The table lists the minimum direct gaps of 11 crystals of four elements, calculated with HSE06 in the unnamed code. The crystal structures had been relaxed with PBEsol before these calculations. Unlike the other columns, the mean atomic mass was derived from the formula rather than calculated.

```
crystal,structure,minimum direct gap (eV),mean atomic mass (u)
Hf2TiGeO8,C222,4.736,50.46
Na2Cu2TeO6,C2/m,3.841,36.06
ScZn2Te3Cl,P-6m2,1.200,84.85
Hf2SiGeO8,I-4m2,6.785,48.81
BaTi2SnO6,P4/mmm,2.551,44.78
LaTa2AgO7,I-4m2,2.644,65.52
BaZr2PbO6,P4/mmm,4.760,62.30
Ba2YNbO6,P4/mmm,1.445,55.25
SrTiAl2O6,P4/mmm,1.811,28.54
ZrHfPb2O6,Amm2,3.983,78.01
Sr2HfSnO6,I4/m,5.994,56.84
```

The minimum direct gap ranged from 1.200 eV for ScZn2Te3Cl to 6.785 eV for Hf2SiGeO8. The values gave no indication of a clear link between the mean atomic mass and the minimum direct gap. The 4 crystals that contain hafnium had a mean minimum direct gap of 5.375 eV, compared with 2.607 eV for the others.